### Crystals of four elements: volume per atom and band gap

The following table gives volume per atom and band gap for 10 crystals of four elements. The values were obtained from PBEsol calculations performed with Quantum ESPRESSO 7.5. Band gaps from PBEsol are, as a rule, smaller than the measured ones.

```
crystal     structure  volume per atom (Å³)  band gap (eV)
CsMgAgSe2       P-4m2                  30.2           0.45
CdAg2SnSe4      I-42m                  27.0           0.00
K2CdCl2F2      I4/mmm                  25.5           3.44
AlGaAsP            Cm                  21.5           1.27
Al2GaAsP2        Imm2                  21.1           1.33
Ga2InHg3C3      P-62m                  17.4           0.00
ZrTi2VSi4        Pmm2                  15.0           0.00
ZrTaNbSi6          P2                  14.9           0.00
YAlInN3          P2_1                  14.1           2.02
Na2VMn3O8        R-3m                  10.7           0.00
```

Within this set, the band gap shows no consistent dependence on the volume per atom.